**Elastic constant C44, elastic constant C13 and elastic constant C11 of crystals of four elements**

This table shows the elastic constant C44, elastic constant C13 and elastic constant C11 of 12 crystals of four elements. None of the values is measured: all were calculated in MACE with MACE-MPA-0.

```
crystal,structure,C44 (GPa),C13 (GPa),C11 (GPa)
CaPCN,R3m,2.07,39.42,50.9
Sc3CuSe2S3,P-62m,5.96,31.26,68.0
CeIn3Hg2Rh,P-4m2,39.33,47.63,99.5
CaZn2AsP,P3m1,24.98,33.25,117.0
V2MnCoBi2,R3m,29.23,101.22,122.3
LaYH2O2,P4/nmm,55.36,68.69,182.1
CeCo2SiGe,I4mm,76.19,91.01,194.4
AlInCoRu,P4mm,88.31,115.46,216.5
Hf3Al2MoN2,P3m1,89.53,117.41,245.4
K2TaSbO6,P4/mmm,94.15,65.10,334.8
Sc2Hf3BC4,R3m,117.76,118.16,352.5
HfVCN,R3m,127.45,153.81,420.9
```

Crystals with a higher elastic constant C11 tend to have a higher elastic constant C44 as well. The tendency is not without exceptions. Compare CaZn2AsP with CeIn3Hg2Rh: the elastic constant C11 of CaZn2AsP, 117.0 GPa, is higher than the 99.5 GPa of CeIn3Hg2Rh, and yet the elastic constant C44 of CaZn2AsP, 24.98 GPa, is lower than that of CeIn3Hg2Rh, 39.33 GPa. Among the crystals in the table, HfVCN has the highest elastic constant C11 (420.9 GPa), and CaPCN has the lowest elastic constant C11 (50.9 GPa). On average, the elastic constant C11 is 339.6 GPa for the 3 crystals that contain hafnium and 153.9 GPa for the rest.